**Antimony-doped crystals that contain tellurium, calculated change in volume per atom and substitution energy**

For 7 antimony-doped crystals that contain tellurium, change in volume per atom and substitution energy were calculated with MACE-MPA-0, using MACE 0.3.16.

| crystal | crystal structure | defect | change in volume (%) | substitution energy (eV) |
|---|---|---|---|---|
| Cd4TeSe3 | P4/mmm | Sb-doped, cell of 32 atoms | -0.36 | 0.857 |
| MgHgTeSe | R3m | Sb-doped, cell of 28 atoms | 1.49 | 1.726 |
| MgZn6Te2Se5 | R3m | Sb-doped, cell of 42 atoms | 0.36 | 1.893 |
| In2CdTe4 | I-4 | Sb-doped, cell of 35 atoms | 0.85 | 1.776 |
| CdHgTeS | P2 | Sb-doped, cell of 24 atoms | -0.09 | 0.689 |
| MgZnCd4Te6 | Cm | Sb-doped, cell of 36 atoms | 1.15 | 1.946 |
| BeTe | zinc blende | Sb-doped, cell of 32 atoms | 0.12 | 1.633 |

Where the change in volume per atom is larger, the substitution energy is usually higher too. The trend fails for Sb-doped MgHgTeSe against Sb-doped MgZn6Te2Se5. Change in volume per atom: 1.49 % and 0.36 %. Substitution energy: 1.726 eV and 1.893 eV. So Sb-doped MgHgTeSe has the larger change in volume per atom, yet its substitution energy is lower. Split by whether they contain magnesium, the crystals give mean change in volume per atom values of 1.00 % (3 crystals) and 0.13 % (the rest). Of all crystals here, Sb-doped MgHgTeSe has the largest change in volume per atom and Sb-doped Cd4TeSe3 the smallest. All defects are neutral, and their energies are for atoms exchanged with the pure elements.